Crystals that contain lithium compared by density and formation energy

The table lists the density and formation energy of 10 crystals that contain lithium, calculated with MACE-MPA-0+D3(BJ) in MACE 0.3.16. The mean atomic mass in the table follows from the formula rather than from the calculations.

```
crystal      structure  density (g/cm³)  formation energy (eV/atom)  mean atomic mass (u)
LiInBi8Te14       P2/m              7.6                       -0.31                   149
Li2PtH4         I4/mmm              5.5                       -0.49                    30
NaLi2Sb         P6_3mc              3.1                       -0.55                    40
NaLiN2O6           R-3              2.3                       -1.19                    15
Li2GeO3         Cmc2_1              3.5                       -2.18                    22
CsLiTa2O6        Fm-3m              7.5                       -2.65                    60
Li2TaNbO6           C2              5.3                       -2.72                    38
RbLiTa2O6          R32              7.3                       -2.77                    55
LiTaO3             R-3              7.0                       -2.87                    47
LiTaO3            R-3c              7.3                       -2.91                    47
```

In most cases, a crystal with a higher density also shows a higher mean atomic mass. Li2PtH4 runs against this tendency: its density is higher than that of NaLi2Sb (5.5 g/cm³ against 3.1 g/cm³), yet its mean atomic mass is lower (30 u against 40 u). Density divides the mean atomic mass by the volume per atom. The heavier atoms of NaLi2Sb raise the numerator, but its volume per atom of 21.5 Å³, against 9.2 Å³ for Li2PtH4, raises the denominator even more, so NaLi2Sb is less dense.